## Mean nearest-neighbour distance and density across crystals of space group P2_1/c

We calculated mean nearest-neighbour distance and density for 10 crystals of space group P2_1/c with PET-MAD-S 1.6+D3(BJ), using UPET. The table gives the results.

| crystal | mean nearest-neighbour distance (Å) | density (g/cm³) |
|---|---|---|
| BiBr3 | 2.8721 | 5.29 |
| Ba3Sn2As4 | 2.8394 | 5.35 |
| LaAs2 | 2.6640 | 6.40 |
| CuAgF4 | 1.8635 | 5.47 |
| TiSiO4 | 1.7929 | 4.34 |
| SiGeO4 | 1.7774 | 5.38 |
| TeH3CCl3 | 1.7535 | 2.75 |
| C5Br4 | 1.6092 | 3.30 |
| C5Cl4 | 1.5358 | 2.04 |
| C5F4 | 1.3399 | 2.08 |

The density and the mean nearest-neighbour distance largely follow each other: a higher density usually comes with a larger mean nearest-neighbour distance. One exception is CuAgF4 compared with BiBr3: its density is higher (5.47 g/cm³ against 5.29 g/cm³), but its mean nearest-neighbour distance is smaller (1.8635 Å against 2.8721 Å). The density changes direction along the series C5F4 2.08 g/cm³, C5Cl4 2.04 g/cm³, C5Br4 3.30 g/cm³.